In the following table I have gathered the volume per atom, shear modulus, maximum zone-centre phonon frequency without LO shift and formation energy of 12 crystals of space group P4mm, which were obtained from PBEsol calculations carried out in VASP 6.6.1.

```
crystal     volume per atom (Å³)  shear modulus (GPa)  max. phonon at Γ, no LO shift (cm⁻¹)  formation energy (eV/atom)
Zn2Ni2SbAs                  14.6                47.91                                 233.5                     -0.1410
BaPd2GeP                    19.7                44.73                                 260.9                     -0.7221
YPd3Ge                      17.8                48.39                                 295.6                     -0.7701
NiPtSiGe                    13.6                58.73                                 305.0                     -0.4289
TiAlCoAg                    14.0                55.59                                 316.8                     -0.3123
BaCa2AsP                    35.3                 8.96                                 322.0                     -1.0017
Al3CoNiPt                   12.4                74.88                                 366.9                     -0.7414
NiRuSi2                     12.2                87.18                                 412.0                     -0.5639
Al3NiRhIr                   12.8                89.86                                 418.5                     -0.8954
Nb2Cr2CN                    11.1               173.46                                 644.7                     -0.6534
Ba2TiSnO6                   13.5                94.49                                 720.6                     -2.7712
ScAl2InN4                   10.3               140.84                                 759.4                     -1.0407
```

There is a tendency in the table for a higher shear modulus to go together with a smaller volume per atom, even if not every crystal fits it. When Ba2TiSnO6 and Al3CoNiPt are compared, the tendency is reversed: Ba2TiSnO6 has the higher shear modulus, 94.49 GPa against 74.88 GPa, yet its volume per atom is larger, 13.5 Å³ against 12.4 Å³. The two ends of the range of shear modulus are Nb2Cr2CN, with the highest shear modulus of 173.46 GPa, and BaCa2AsP, with the lowest shear modulus of 8.96 GPa.